# Tungsten-doped crystals compared by distance to the site's neighbours, change in volume per atom and maximum gap near the Fermi level

Using the unnamed code at the HSE06 level, the distance to the site's neighbours, change in volume per atom and maximum gap near the Fermi level were obtained for 14 tungsten-doped crystals. They are listed below.

```
crystal     crystal structure                     defect  mean distance to neighbours (Å)  change in volume (%)  max. gap near the Fermi level (eV)
ZrO2                   P2_1/c  W-doped, cell of 24 atoms                           2.1064                  −1.2                               2.595
CuInS2                  I-42d  W-doped, cell of 40 atoms                           2.3199                  −1.0                               0.584
HfO2                 P4_2/nmc  W-doped, cell of 48 atoms                           2.0237                  −0.8                               3.143
Cu2ZnSnSe4                I-4  W-doped, cell of 40 atoms                           2.4363                  −0.8                               0.804
Cu2ZnSnS4               I-42m  W-doped, cell of 40 atoms                           2.3101                  −0.8                               0.959
BaMoO4                 I4_1/a  W-doped, cell of 24 atoms                           1.7754                   0.2                               5.787
MgMoO4                   C2/m  W-doped, cell of 24 atoms                           1.7702                   0.3                               5.440
ZnS                    P6_3mc  W-doped, cell of 32 atoms                           2.3453                   0.5                               2.152
ScV2AgO7                   C2  W-doped, cell of 33 atoms                           1.7885                   0.7                               2.193
Si2N2O                 Cmc2_1  W-doped, cell of 60 atoms                           1.9392                   1.6                               2.718
TiO2                     Pnma  W-doped, cell of 24 atoms                           2.0053                   1.6                               2.620
CaF2                 fluorite  W-doped, cell of 24 atoms                           2.4205                   1.6                               4.901
GaCuSe2                 I-42d  W-doped, cell of 40 atoms                           2.4318                   1.8                               0.566
HfSiO4               I4_1/amd  W-doped, cell of 48 atoms                           1.8658                   2.3                               3.432
```

There is a general tendency for the maximum gap near the Fermi level to decrease as the distance to the site's neighbours increases. Compare W-doped CaF2 with W-doped ScV2AgO7: the distance to the site's neighbours is 2.4205 Å and 1.7885 Å respectively, so W-doped CaF2 has the larger distance to the site's neighbours, yet its maximum gap near the Fermi level is larger (4.901 eV against 2.193 eV).